## Effective hole mass and band gap of crystals of three elements

Take 9 crystals of three elements. Their effective hole mass and band gap were worked out with r2SCAN in VASP, and that is what the table shows. The mean atomic mass is just the formula worked out, not something the calculations produce.

| crystal | structure | hole mass (mₑ) | mean atomic mass (u) | band gap (eV) |
|---|---|---|---|---|
| ZrSi2C3 | P3m1 | 0.196 | 30.6 | 0.331 |
| Al3SbAs2 | C222_1 | 0.244 | 58.8 | 1.619 |
| Li6BiSb | R-3m | 0.252 | 46.5 | 0.952 |
| Ge5Te4S | Cm | 0.270 | 90.6 | 0.600 |
| BaAu2O2 | I4_1/amd | 0.469 | 112.7 | 1.978 |
| NbRuBi | half-Heusler | 0.637 | 134.3 | 0.646 |
| CdPbS2 | P-4m2 | 0.809 | 95.9 | 1.431 |
| CsMgI3 | P6_3/mmc | 0.996 | 107.6 | 3.719 |
| Ca4H3F5 | P-43m | 2.185 | 21.5 | 5.351 |

Of all the crystals here, the effective hole mass is largest for Ca4H3F5 (2.185 mₑ) and smallest for ZrSi2C3 (0.196 mₑ). The band gap and the effective hole mass go the same way on the whole, in that the larger the one, the larger the other, as a rule rather than without fail. The tendency does not hold for every pair. Al3SbAs2 has the larger band gap (1.619 eV against 0.646 eV for NbRuBi), yet its effective hole mass of 0.244 mₑ is smaller than that of NbRuBi, at 0.637 mₑ.